Maximum shift of a host atom and outward shift of the neighbours computed for chlorine vacancies in crystals that contain chlorine

This table holds maximum shift of a host atom and outward shift of the neighbours for 8 chlorine vacancies in crystals that contain chlorine, each obtained from PET-OMat-S calculations run in UPET.

| crystal | crystal structure | defect | max. shift of a host atom (Å) | mean outward shift of neighbours (Å) |
|---|---|---|---|---|
| K2BrCl | P4/mmm | Cl vacancy, cell of 31 atoms | 0.34 | 0.2 |
| Rb2CaSnCl6 | R3 | Cl vacancy (site 1 of 2), cell of 29 atoms | 0.89 | −0.1 |
| K2PdCl4 | P4/mmm | Cl vacancy, +0.75% biaxial strain in the (001) plane, cell of 27 atoms | 0.15 | 0.1 |
| Ca6BiPCl6 | P4/mmm | Cl vacancy (site 2 of 3), cell of 27 atoms | 0.08 | 0.1 |
| CsRbICl | P4mm | Cl vacancy, cell of 31 atoms | 0.96 | 0.4 |
| LaCl3 | P6_3/m | Cl vacancy, cell of 23 atoms | 0.29 | 0.2 |
| LiCl | R-3m | Cl vacancy, +1% biaxial strain in the (111) plane, cell of 31 atoms | 0.03 | 0.0 |
| NaAgCl2 | P2/m | Cl vacancy (site 3 of 4), cell of 23 atoms | 1.00 | −0.5 |

The outward shift of the neighbours and the maximum shift of a host atom do not follow each other in any clear way here. The maximum shift of a host atom ranges from 0.03 Å for the Cl vacancy in LiCl to 1.00 Å for the Cl vacancy in NaAgCl2.